### Data set on crystals of space group Pnma that contain arsenic: maximum atomic spin moment, formation energy and volume per atom

The table below lists the maximum atomic spin moment, formation energy and volume per atom of 10 crystals of space group Pnma that contain arsenic, as calculated with PBE in VASP 6.6.1.

\begin{tabular}{lrrr}
\hline
crystal & max. spin moment of an atom (μB) & formation energy (eV/atom) & volume per atom (Å³) \\
\hline
TaFeAs & 0.00 & -0.389 & 14.00 \\
NbNiAs & 0.00 & -0.529 & 14.41 \\
FeRh3AsP2 & 0.00 & -0.522 & 14.02 \\
NbCoAs & 0.00 & -0.518 & 14.19 \\
TaCoAs & 0.00 & -0.414 & 14.04 \\
HfFeAs & 0.44 & -0.703 & 14.96 \\
CoRuAs & 0.62 & -0.015 & 13.07 \\
VCoAs & 1.11 & -0.429 & 12.93 \\
ZrMnAs & 2.25 & -0.776 & 16.08 \\
MnCoAs & 3.05 & -0.264 & 12.88 \\
\hline
\end{tabular}

The volumes per atom roughly run against the formation energies, with the smaller volumes per atom found mostly among the crystals of higher formation energy. Compare TaFeAs and VCoAs: the formation energy is higher for TaFeAs (-0.389 eV/atom against -0.429 eV/atom), whereas the volume per atom of TaFeAs is larger (14.00 Å³ against 12.93 Å³). This does not follow the tendency.

The 5 crystals that contain cobalt have a mean formation energy of -0.328 eV/atom, against -0.584 eV/atom for the rest. In VCoAs -0.429 eV/atom, NbCoAs -0.518 eV/atom, TaCoAs -0.414 eV/atom, where one element is exchanged for successive members of the same group, the formation energy follows no consistent direction.